For 11 crystals of space group P2_13, we calculated the density, lattice parameter a and formation energy with PBE, using CP2K 2026.2. The results are collected in the table that follows. The mean atomic mass was not computed in the calculations but derived from the formula.

```
crystal  density (g/cm³)  a (Å)  mean atomic mass (u)  formation energy (eV/atom)
SnSO                5.49   5.87                 55.59                      -0.651
ZrTeO               6.85   6.11                 78.27                      -1.979
RuSi                8.04   4.74                 64.58                      -0.585
HfSO                8.21   5.68                 75.52                      -2.643
BaPtGe              8.25   6.88                135.01                      -0.889
BaPtP               8.26   6.64                121.13                      -1.097
BaPtAs              8.41   6.85                135.78                      -0.975
PtSnS               9.57   6.22                115.28                      -0.552
RuGe                9.70   4.92                 86.85                      -0.218
MgPt               10.91   5.11                109.69                      -0.616
AlPt               12.45   4.91                111.03                      -1.053
```

- Crystals with a larger lattice parameter a tend to have a higher mean atomic mass as well.
- One exception is SnSO. Its lattice parameter a of 5.87 Å is larger than the 4.91 Å of AlPt, but its mean atomic mass, at 55.59 u, is lower than that of AlPt, at 111.03 u.
- No crystal here exceeds BaPtGe in lattice parameter a, which reaches 6.88 Å, and none falls below RuSi, at 4.74 Å.